The table below gives calculated values of the lattice parameter b, minimum direct gap and formation energy for 9 crystals of space group P2_1/c that contain oxygen. All calculations used PBE as implemented in GPAW 26.7.0.

\begin{tabular}{lrrr}
\hline
crystal & b (Å) & minimum direct gap (eV) & formation energy (eV/atom) \\
\hline
ZrO2 & 5.230 & 3.71 & -3.46 \\
TaNO & 5.067 & 2.16 & -1.89 \\
NbInO4 & 5.064 & 2.40 & -2.10 \\
ScNbO4 & 5.054 & 2.36 & -2.93 \\
YNbO4 & 4.991 & 2.18 & -3.11 \\
TiO2 & 4.910 & 2.41 & -2.96 \\
ZrHfO4 & 4.887 & 3.69 & -3.43 \\
HfSnO4 & 4.847 & 2.40 & -2.51 \\
SnSiO4 & 4.595 & 1.86 & -2.00 \\
\hline
\end{tabular}

No clear relation between minimum direct gap and lattice parameter b is apparent in this table. Of all entries, ZrO2 has the largest lattice parameter b (5.230 Å) and SnSiO4 the smallest (4.595 Å).